We ran SevenNet-l3i5+D3(BJ) calculations in SevenNet for 8 crystals with the fluorite structure and report their volume per atom and density in the following table. No calculation was needed for the mean atomic mass, which is given by the formula.

```
crystal	mean atomic mass (u)	volume per atom (Å³)	density (g/cm³)
SiO2	20	7.885	4.218
CaF2	26	13.642	3.168
CaCl2	37	24.670	2.490
ZrO2	41	11.192	6.094
BaH2	46	20.913	3.688
SrCl2	53	28.104	3.122
HfO2	70	10.740	10.848
HgF2	80	14.717	8.973
```

- Of all entries, SrCl2 has the largest volume per atom (28.104 Å³), while SiO2 has the smallest (7.885 Å³).
- In most cases, the crystal with the larger volume per atom has the lower density.
- Compare HgF2 and SiO2: HgF2 has a larger volume per atom, 14.717 Å³ against 7.885 Å³, and still its density of 8.973 g/cm³ is higher than the 4.218 g/cm³ of SiO2.
- HgF2 ends up denser than SiO2 despite its larger volume per atom. Its atoms weigh 80 u on average, against 20 u for SiO2, and because density is mean atomic mass over volume per atom, that difference in mass decides the comparison.
- If we take only the 3 crystals that contain oxygen, the mean volume per atom is 9.939 Å³, compared with 20.409 Å³ for the remaining ones.